# Melting point, longitudinal speed of sound and heat capacity at 300 K computed for a set of crystals of two elements

Below are calculated melting point, longitudinal speed of sound and heat capacity at 300 K for 6 crystals of two elements. The method throughout is PBEsol, and the code is VASP 6.6.1. Melting was simulated with a machine-learned potential, and the result corrected to PBEsol.

```
crystal,structure,melting point (K),longitudinal speed of sound (km/s),isobaric heat capacity at 300 K (J/(K·mol of atoms))
CaPd,CsCl type,1012.3,3.953,25
PtBi,NiAs type,1068.1,3.356,25
Mg2Ge,antifluorite,1102.6,5.947,24
YCu,CsCl type,1231.9,4.506,25
ScCu,CsCl type,1396.6,5.348,25
SrSe,rock salt,2337.0,4.268,25
```

Where the longitudinal speed of sound is higher, the heat capacity at 300 K is usually lower. The longitudinal speed of sound ranges from 3.356 km/s for PtBi up to 5.947 km/s for Mg2Ge.